# Minimum direct gap and electron affinity computed for a set of films with (110) faces

The values of minimum direct gap and electron affinity shown here for 8 films with (110) faces were obtained from calculations with WC, run in GPAW. The crystal structures used here had been relaxed beforehand with PBE.

```
crystal      crystal structure    film  minimum direct gap (eV)  electron affinity (eV)
Pb2SeS(110)             P4/mmm  12.2 Å                     1.04                   3.512
BP(110)            zinc blende  11.3 Å                     1.07                   5.154
CdSe(110)          zinc blende  11.0 Å                     1.17                   4.549
PbS(110)             rock salt   8.5 Å                     1.40                   3.236
GaN(110)           zinc blende   9.7 Å                     1.59                   4.342
SiO2(110)               C222_1  13.2 Å                     1.63                   4.897
GaP(110)           zinc blende   9.7 Å                     1.64                   4.309
InAs(110)          zinc blende   4.4 Å                     1.78                   3.528
```

Within this set, there is no evident tendency linking minimum direct gap with electron affinity. The largest minimum direct gap in the table belongs to InAs(110) (1.78 eV), the smallest to Pb2SeS(110) (1.04 eV).